Each row of the table is one of 6 crystals with the rock-salt structure, and the columns give the density and lattice parameter a. All values come from calculations with SG4, run in VASP 6.6.1.

```
crystal  density (g/cm³)  a (Å)
GaN                  7.4   4.22
PbTe                 8.4   6.42
AuSn                11.7   3.98
GaAs                 6.5   5.29
GaSb                 7.0   5.68
GaP                  5.1   5.07
```

PbTe has the largest lattice parameter a in this set, 6.42 Å, while AuSn has the smallest, 3.98 Å. In this table, the lattice parameter a and the density show no clear relation to each other. Consider GaN 4.22 Å, GaP 5.07 Å, GaAs 5.29 Å, GaSb 5.68 Å. Here a single element moves down its group, and the lattice parameter a goes up with every step.